## Computed Poisson's ratio, longitudinal speed of sound and maximum zone-centre phonon frequency without LO shift for crystals that contain titanium

For 16 crystals that contain titanium we calculated the Poisson's ratio, longitudinal speed of sound and maximum zone-centre phonon frequency without LO shift with PET-OMat-S, using UPET. The results are collected in the table below.

| crystal | structure | Poisson's ratio | longitudinal speed of sound (km/s) | max. phonon at Γ, no LO shift (cm⁻¹) |
|---|---|---|---|---|
| ZrHfTi2Si8 | C222 | 0.2153 | 6.9 | 395.71 |
| TiC | rock salt | 0.2268 | 9.7 | 465.56 |
| ZrTi6C2N5 | Cm | 0.2302 | 9.3 | 669.35 |
| TiNbWC2 | R3m | 0.2663 | 6.5 | 617.61 |
| TiCo6W | P-6m2 | 0.2766 | 5.9 | 286.64 |
| LaTiGa4 | P6/mmm | 0.2880 | 4.4 | 218.50 |
| TiVIrMo | F-43m | 0.2972 | 5.8 | 269.66 |
| TiNbN | P3m1 | 0.3205 | 7.0 | 550.93 |
| TiAlCoW | Pmmm | 0.3437 | 5.2 | 388.48 |
| Ti2AlAg | I4/mmm | 0.3450 | 5.2 | 302.39 |
| TiTaAlCo | Pmmm | 0.3499 | 5.0 | 390.64 |
| TiNb3N2 | Imm2 | 0.3513 | 6.2 | 602.40 |
| ZrTiW2Si4 | Pmm2 | 0.3585 | 5.2 | 416.69 |
| TiNbCu2 | Pmmm | 0.3653 | 5.0 | 255.80 |
| Ti2NiRuSi2 | R-3m | 0.3657 | 6.0 | 314.68 |
| Hf2TiMo | Heusler | 0.4132 | 3.7 | 175.83 |

The highest maximum zone-centre phonon frequency without LO shift in the table belongs to ZrTi6C2N5, and the lowest maximum zone-centre phonon frequency without LO shift belongs to Hf2TiMo. In most rows, a higher longitudinal speed of sound is paired with a higher maximum zone-centre phonon frequency without LO shift. Treat this as a tendency, not a rule.

TiVIrMo and TiTaAlCo go against this tendency. The longitudinal speed of sound of TiVIrMo (5.8 km/s) is higher than that of TiTaAlCo (5.0 km/s), yet its maximum zone-centre phonon frequency without LO shift (269.66 cm⁻¹) is lower than the maximum zone-centre phonon frequency without LO shift of TiTaAlCo (390.64 cm⁻¹). Group the rows into the 3 crystals that contain nitrogen and the rest. The first group has a mean maximum zone-centre phonon frequency without LO shift of 607.56 cm⁻¹, the second a mean of 346.01 cm⁻¹.